# Comparison of crystals of space group P4mm by calculated density, elastic constant C12, elastic constant C33 and formation energy

The density, elastic constant C12, elastic constant C33 and formation energy of 19 crystals of space group P4mm are listed in the table below. All values were calculated with PET-OMat-S in UPET.

| crystal | density (g/cm³) | C12 (GPa) | C33 (GPa) | formation energy (eV/atom) |
|---|---|---|---|---|
| ZrTiS2 | 4.96 | 111 | 100 | -1.3676 |
| V2CrWN2 | 9.62 | 188 | 499 | -0.6653 |
| BaV2C2 | 4.76 | 78 | 86 | -0.1207 |
| NbW2Mo | 13.97 | 170 | 420 | -0.0604 |
| TaMoSi3Ge | 8.23 | 146 | 394 | -0.3483 |
| MnFeNi9Pt | 10.06 | 151 | 258 | -0.0902 |
| V2CdC2 | 5.25 | 92 | 130 | 0.1176 |
| Ti5Co11 | 7.71 | 130 | 218 | -0.2316 |
| CoNi4Pd2Pt | 11.52 | 147 | 242 | -0.0004 |
| MnAlNiPd | 7.62 | 117 | 160 | -0.4545 |
| CuRuMo2 | 10.27 | 214 | 313 | 0.2159 |
| CoCu2Pt | 12.49 | 98 | 194 | -0.0120 |
| Co2Pd2RuSi5 | 7.58 | 136 | 218 | -0.3458 |
| NbWSi3Ge | 8.20 | 140 | 377 | -0.3116 |
| MnFe6NiPt2 | 11.35 | 56 | 170 | -0.0467 |
| GaCoCu2 | 8.78 | 154 | 183 | -0.0195 |
| Fe5Co6CuPt2 | 10.67 | 140 | 209 | -0.0439 |
| TiFeCoPt | 10.95 | 174 | 263 | -0.3655 |
| CoNi2WSi8 | 5.88 | 109 | 233 | -0.2644 |

Values of the elastic constant C33 range from 86 GPa for BaV2C2 to 499 GPa for V2CrWN2. Crystals with a higher elastic constant C12 tend to have a higher elastic constant C33 as well.

Counter to the trend, GaCoCu2 shows an elastic constant C33 of 183 GPa, which is lower than the 233 GPa found for CoNi2WSi8, even though GaCoCu2 has the higher elastic constant C12 (154 GPa against 109 GPa). ZrTiS2 and MnFe6NiPt2 likewise run counter to the trend, since for ZrTiS2 a higher elastic constant C12 (111 GPa versus 56 GPa) is accompanied by a lower elastic constant C33 (100 GPa versus 170 GPa). For the remaining crystals the mean elastic constant C33 is 209 GPa, whereas for the 4 crystals that contain tungsten it is 382 GPa.